## Calculated band gap and ionisation energy for films that contain phosphorus

This entry covers 7 films that contain phosphorus. Their band gap and ionisation energy come from HSE06 calculations run in VASP 6.6.1. Before these calculations, all structures had been relaxed with PBE.

| crystal | crystal structure | film | band gap (eV) | ionisation energy (eV) |
|---|---|---|---|---|
| AlInP2(11-20) | R3m | 8.1 Å | 2.18 | 5.96 |
| Al4InAs2P3(010) | Cm | 8.0 Å | 2.05 | 5.96 |
| Al2GaAs2P(100) | Imm2 | 8.0 Å | 1.97 | 5.85 |
| AlInAsP(11-20) | R3m | 10.3 Å | 1.52 | 5.56 |
| Al2PN(11-20) | P3m1 | 15.7 Å | 1.32 | 5.40 |
| Al4Sb2AsP(11-20) | R3m | 10.5 Å | 1.16 | 5.41 |
| Al3SbAsP(010) | Imm2 | 6.2 Å | 0.45 | 5.35 |

The 3 crystals that contain indium have a mean ionisation energy of 5.83 eV, the others one of 5.50 eV. In general, where the band gap is larger, the ionisation energy is higher too, with some exceptions. Al2PN(11-20) does not fit this tendency. Its band gap is larger than that of Al4Sb2AsP(11-20) (1.32 eV against 1.16 eV), yet its ionisation energy is lower (5.40 eV against 5.41 eV).